I calculated the volume per atom, density and band gap of 16 crystals that contain zinc with PBEsol in the unnamed code and list the results in the table below. The mean atomic mass is taken from the formula of each crystal and does not come from the computations.

```
crystal                volume per atom (Å³)  mean atomic mass (u)  density (g/cm³)  band gap (eV)
ZnPt (P4/mmm)                         13.95                 130.2             15.5           0.00
ScZnPt (Cmcm)                         16.74                 101.8             10.1           0.00
Zn2AlCu5 (I4/mmm)                     12.13                  59.4              8.1           0.00
ZnMoN2 (P-6m2)                         9.84                  47.3              8.0           0.00
LaZn2 (P6/mmm)                        21.47                  89.9              7.0           0.00
Zn2Cd6Se5S3 (R3m)                     20.26                  81.0              6.6           0.00
ZnCd5Se6 (C2)                         24.03                  91.8              6.3           0.00
Zn5CdO6 (R32)                         11.93                  44.6              6.2           0.54
Zn3CdO4 (Pm)                          12.74                  46.6              6.1           0.27
Zn3Hg2SeS4 (R3m)                      22.18                  80.5              6.0           0.29
Zn2Pb2SeS3 (P3m1)                     26.22                  90.0              5.7           0.63
Zn5Cd5Te8S2 (Cm)                      29.02                  98.7              5.6           0.27
Sr2ZnCu2S2O2 (I4/mmm)                 15.27                  51.5              5.6           0.71
Zn3Cd2TeS4 (Imm2)                     22.90                  67.7              4.9           0.38
Mg3Zn2CdTe6 (P31m)                    31.58                  90.1              4.7           1.30
Zn2Si2AsP3 (C2)                       19.31                  44.3              3.8           1.10
```

As a rule, though not without exceptions, the crystals with a larger band gap are those whose density is lower. An exception is found for Zn5CdO6 and Zn5Cd5Te8S2: the band gap of Zn5CdO6 is larger (0.54 eV against 0.27 eV), yet its density is higher (6.2 g/cm³ against 5.6 g/cm³). ZnPt shows the highest density in the table, 15.5 g/cm³, while Zn2Si2AsP3 shows the lowest, 3.8 g/cm³.